The table below lists the electron affinity, band gap and ionisation energy of 13 films that contain magnesium, calculated with HISS in the unnamed plane-wave code. Prior to the calculations, each structure was relaxed with HSE06.

| crystal | crystal structure | film | electron affinity (eV) | band gap (eV) | ionisation energy (eV) |
|---|---|---|---|---|---|
| Sr2MgSb2(100) | Cmc2_1 | 7.1 Å | 3.2 | 0.9 | 4.121 |
| SrMg2As2(11-20) | P-3m1 | 13.2 Å | 2.6 | 2.2 | 4.825 |
| MgZn2P2(11-20) | P-3m1 | 5.9 Å | 4.0 | 1.5 | 5.477 |
| MgHgTe2(110) | I-42d | 6.8 Å | 3.5 | 2.5 | 6.016 |
| Mg2CdHgTe4(11-20) | P3m1 | 9.2 Å | 3.5 | 2.6 | 6.158 |
| La2MgHfO6(11-20) | R-3 | 5.7 Å | 1.4 | 5.5 | 6.956 |
| Mg2ZnCdSe4(100) | I-42m | 14.8 Å | 5.1 | 1.8 | 6.965 |
| Mg2CdSeS2(100) | Cmc2_1 | 12.3 Å | 3.2 | 4.0 | 7.174 |
| La2MgMnO6(11-20) | R-3 | 8.2 Å | 3.8 | 3.7 | 7.514 |
| MgSiO3(110) | Cmcm | 10.3 Å | 1.7 | 6.2 | 7.837 |
| MgTiO3(11-20) | R3c | 7.6 Å | 3.1 | 5.6 | 8.698 |
| MgNiO3(0001) | R-3 | 13.5 Å | 5.5 | 3.4 | 8.855 |
| Mg2V2O7(110) | C2/m | 5.0 Å | 4.0 | 5.3 | 9.319 |

Ionisation energy and band gap tend to rise together here, with some exceptions. Against the tendency, MgNiO3(0001) shows a higher ionisation energy than La2MgHfO6(11-20) (8.855 eV vs. 6.956 eV), while its band gap is smaller (3.4 eV vs. 5.5 eV). Likewise, Mg2V2O7(110) shows a higher ionisation energy than MgSiO3(110) (9.319 eV vs. 7.837 eV), while its band gap is smaller (5.3 eV vs. 6.2 eV). Ionisation energy ranges from 4.121 eV for Sr2MgSb2(100) up to 9.319 eV for Mg2V2O7(110). Similar ionisation energy does not guarantee similar band gap: La2MgHfO6(11-20) (6.956 eV, 5.5 eV) and Mg2ZnCdSe4(100) (6.965 eV, 1.8 eV) are a case in point.